Computed density, Debye temperature and shear modulus of selected crystals that contain nitrogen

This file covers 12 crystals that contain nitrogen. Their density, Debye temperature and shear modulus are results of calculations with SevenNet-0 in SevenNet 0.13.0, not measured values.

| crystal | structure | density (g/cm³) | elastic Debye temperature (K) | shear modulus (GPa) |
|---|---|---|---|---|
| Al3Ga2P4N | Cm | 3.2 | 416.93 | 35 |
| Al3GaIn2P5N | P31m | 3.7 | 348.52 | 30 |
| Sc3AlN4 | R-3m | 4.2 | 756.89 | 107 |
| ScInN2 | P-4m2 | 5.1 | 408.81 | 47 |
| In4N3F3 | C2 | 6.4 | 342.80 | 40 |
| TiNbCN | P3m1 | 6.4 | 640.14 | 116 |
| ZrInCN | P4/mmm | 7.4 | 522.36 | 102 |
| Nb5MoN6 | Cmmm | 8.1 | 498.41 | 89 |
| Hf2GeN4 | R3m | 9.3 | 300.94 | 40 |
| TiTa2Nb2MoN6 | P-6 | 9.4 | 365.94 | 56 |
| HfMoN2 | Pmm2 | 11.5 | 470.69 | 112 |
| TaWMoN3 | R3 | 13.0 | 408.39 | 94 |

Within the table, the shear modulus is highest for TiNbCN, at 116 GPa, and lowest for Al3GaIn2P5N, at 30 GPa. Crystals with a higher Debye temperature tend to have a higher shear modulus as well, although the relation is not strict. Al3Ga2P4N and TiTa2Nb2MoN6 run against the tendency: with a Debye temperature of 416.93 K against 365.94 K, Al3Ga2P4N has the higher Debye temperature, whereas its shear modulus, 35 GPa against 56 GPa, is lower.